This step of the workflow collects the volume per atom, density, formation energy and lattice parameter b of 13 crystals of space group P1 that contain selenium, each calculated with PET-OMat-S using UPET 0.3.1.

\begin{tabular}{lrrrr}
\hline
crystal & volume per atom (Å³) & density (g/cm³) & formation energy (eV/atom) & b (Å) \\
\hline
BeCu2GeTe3Se & 24.747 & 5.62 & -0.2121 & 5.8888 \\
TaVTeSe7 & 22.983 & 6.59 & -0.4215 & 6.1089 \\
GeSnTeSe & 29.266 & 5.64 & -0.2457 & 6.1867 \\
Al2Ga2Se3S3 & 24.476 & 3.57 & -0.7808 & 6.7228 \\
In4TeSeS4 & 25.289 & 5.21 & -0.4314 & 6.9238 \\
InCuSeS & 23.511 & 5.11 & -0.4365 & 7.0028 \\
Mg7Zn2CdSe4S6 & 24.175 & 3.17 & -1.1471 & 7.0419 \\
Li2AlGaTeSe3 & 25.451 & 3.87 & -0.9177 & 7.1020 \\
Na6B2Se5S & 24.039 & 2.89 & -0.8265 & 7.1039 \\
Hf2Sn2Te3Se4S & 36.830 & 4.98 & -0.5250 & 7.1855 \\
MgZnCd6Hg2Se10 & 29.082 & 5.58 & -0.6019 & 7.5303 \\
NaAgBi2P4Se12 & 28.198 & 4.77 & -0.2574 & 7.6760 \\
GeSn2TeSe3 & 28.410 & 5.63 & -0.2589 & 7.9723 \\
\hline
\end{tabular}

Of the crystals in the table, TaVTeSe7 has the highest density, at 6.59 g/cm³, and Na6B2Se5S has the lowest, at 2.89 g/cm³. As a general tendency, the density and the formation energy rise together: crystals whose density is higher usually have a higher formation energy. One exception is MgZnCd6Hg2Se10 compared with NaAgBi2P4Se12: its density is higher, 5.58 g/cm³ against 4.77 g/cm³, but its formation energy of −0.6019 eV/atom is lower than the −0.2574 eV/atom of NaAgBi2P4Se12. The comparison of TaVTeSe7 with BeCu2GeTe3Se gives a further exception. Although TaVTeSe7 reaches a higher density of 6.59 g/cm³, compared with 5.62 g/cm³ for BeCu2GeTe3Se, its formation energy (−0.4215 eV/atom) is lower than that of BeCu2GeTe3Se (−0.2121 eV/atom). The crystals BeCu2GeTe3Se and MgZnCd6Hg2Se10 have nearly the same density, 5.62 g/cm³ and 5.58 g/cm³, but clearly different values of the formation energy, −0.2121 eV/atom and −0.6019 eV/atom.